**Crystals of space group Ama2 compared by maximum zone-centre phonon frequency without LO shift, longitudinal speed of sound, Young's modulus and transverse speed of sound**

For 8 crystals of space group Ama2, the table gives maximum zone-centre phonon frequency without LO shift, longitudinal speed of sound, Young's modulus and transverse speed of sound as calculated with SevenNet-l3i5 in SevenNet.

```
crystal,"max. phonon at Γ, no LO shift (cm⁻¹)",longitudinal speed of sound (km/s),Young's modulus (GPa),transverse speed of sound (km/s)
Mn2FeSn,260.90,4.962,151,2.612
MgAg2SnS4,336.28,4.073,38,1.845
CdAg2SnS4,326.60,3.789,36,1.676
Ni2AuSn,193.80,3.646,65,1.395
Ag2HgSnS4,323.49,3.530,37,1.574
AuPd2Sn,157.33,3.407,47,1.139
CdCu2GeTe4,210.65,3.358,42,1.642
CdCu2SnTe4,168.73,3.224,38,1.555
```

At the top of the range, Mn2FeSn reaches a transverse speed of sound of 2.612 km/s. At the bottom stands AuPd2Sn with 1.139 km/s. Crystals with a higher maximum zone-centre phonon frequency without LO shift mostly have a higher transverse speed of sound as well, though not without exceptions. Against the trend, the transverse speed of sound of CdAg2SnS4 (1.676 km/s) is lower than that of Mn2FeSn (2.612 km/s), even though the maximum zone-centre phonon frequency without LO shift of CdAg2SnS4 is higher, 326.60 cm⁻¹ against 260.90 cm⁻¹.

Whether every crystal here can actually be made is not shown by these calculations. Some are known only on paper.